**Calculated band gap and volume per atom of crystals that contain hydrogen**

For 11 crystals that contain hydrogen, the band gap and volume per atom were calculated with PBEsol using VASP. The results are given below. The band gaps from PBEsol are, as a rule, underestimates of the measured values. Some of these crystals exist only on paper, and calculations of this type do not tell whether all of them can be made.

```
crystal	band gap (eV)	volume per atom (Å³)
Sr5As3H (P6_3/mcm)	0.6	26.6
PbHCl (P4/nmm)	1.5	18.5
LaH2F (P4/mmm)	1.9	24.3
BaCaH4 (Pmn2_1)	2.1	14.6
MgAgHBr2 (P2/m)	2.2	20.4
NaCuH2S2 (C2)	2.4	18.7
K2H2SO (Pm)	3.1	19.1
Cs4H4SeS3O16 (P1)	4.1	16.5
Ca4H3F5 (P-43m)	4.7	13.2
Li4H8BrCl3O4 (Pm)	5.1	11.1
NaP3H2O9 (P-1)	5.5	10.2
```

As a rule, though with exceptions, the crystals with a larger volume per atom have a smaller band gap. The tendency does not hold for MgAgHBr2 and PbHCl. Although MgAgHBr2 has the larger volume per atom, 20.4 Å³ compared with 18.5 Å³, its band gap of 2.2 eV is larger than the 1.5 eV of PbHCl.